Crystals that contain indium, with calculated band gaps

The table below lists band gaps for 6 crystals that contain indium, calculated with LDA in Elk. The structures used were those relaxed previously with PBEsol, a separate method. The mean atomic mass requires no calculation of the kind described here. It is fixed by the formula.

```
crystal     structure  mean atomic mass (u)  band gap (eV)
Ga3InP4         P-43m                    56           1.06
InAlSb2         P-4m2                    96           0.33
YScGaInN4        P2/m                    47           0.19
InBi        rock salt                   162           0.00
InPt3      Cu3Au type                   175           0.00
AlIn2Sb3         P3m1                   104           0.00
```

A higher mean atomic mass mostly goes together with a smaller band gap in this table. An exception is found in Ga3InP4 and YScGaInN4: the mean atomic mass of Ga3InP4 is higher (56 u against 47 u), but its band gap of 1.06 eV is larger than the 0.19 eV of YScGaInN4.